**Mean nearest-neighbour distance, formation energy and density of crystals that contain tellurium**

To get a feel for how such data can be read, we start from a table of 11 crystals that contain tellurium. Their mean nearest-neighbour distance, formation energy and density were calculated with PET-OMat-S in UPET.

```
crystal      structure  mean nearest-neighbour distance (Å)  formation energy (eV/atom)  density (g/cm³)
In2GeTe4         I-4m2                               2.9027                      -0.125             6.10
CoPd3Te2Se2       P3m1                               2.6520                      -0.246             8.46
CdHgTeS           Pmm2                               2.6774                      -0.316             6.25
Sn2PbTe3         P-3m1                               3.2204                      -0.334             6.78
In7Te10            R32                               2.8183                      -0.334             5.19
ZnSnTeSe            Pm                               2.5711                      -0.354             5.21
Zn3HgTe3S         P3m1                               2.5927                      -0.397             5.83
MgCd3Te4            Cm                               2.8462                      -0.566             5.05
Na2LiTe3          Cmcm                               3.1015                      -0.690             3.93
MgZnTeSe            Cc                               2.5734                      -0.811             4.32
SmTe          P6_3/mmc                               3.0855                      -1.161             6.00
```

Knowing the mean nearest-neighbour distance of a crystal in this table does not tell us much about its density, since the two show no clear relation here. Of all the crystals listed, Sn2PbTe3 has the largest mean nearest-neighbour distance (3.2204 Å) and ZnSnTeSe the smallest (2.5711 Å). The mean nearest-neighbour distance of CoPd3Te2Se2 (2.6520 Å) is almost equal to that of CdHgTeS (2.6774 Å), and yet their values of density are clearly apart: 8.46 g/cm³ for CoPd3Te2Se2 and 6.25 g/cm³ for CdHgTeS.

It is worth remembering that such calculations say nothing about whether each of these crystals can be produced, and a few of them exist only on paper.